**Table of work function and surface energy for films with (110) faces**

The 13 films with (110) faces in the table are listed with their work function and surface energy. These were obtained from calculations with PBEsol in SIESTA 5.4.2.

```
crystal        crystal structure    film  work function (eV)  surface energy (J/m²)
AlCoCu(110)         half-Heusler   7.7 Å                4.22                  0.879
LaGaSb2(110)              C222_1   8.5 Å                4.39                  0.976
LiTiO2(110)               P4/mmm   8.4 Å                2.45                  1.000
Si5Pb(110)                  C2/m  11.6 Å                4.83                  1.138
MgCuSn(110)         half-Heusler   8.7 Å                4.03                  1.156
AlCoAgPt(110)              F-43m   4.3 Å                4.59                  1.607
NbInNi2(110)              P4/mmm   6.6 Å                4.14                  1.639
Zr2CN(110)                P4/mmm   6.9 Å                2.74                  1.772
AlNiCu2(110)               F-43m   4.0 Å                4.63                  2.042
Ti(110)                      fcc   8.6 Å                2.76                  2.209
TiTaRu2(110)              P4/mmm   4.3 Å                4.17                  2.623
V(110)                       bcc  12.7 Å                4.49                  2.787
FePt(110)                 P4/mmm  11.4 Å                4.74                  2.805
```

The work function does not follow the surface energy in any evident way in this table.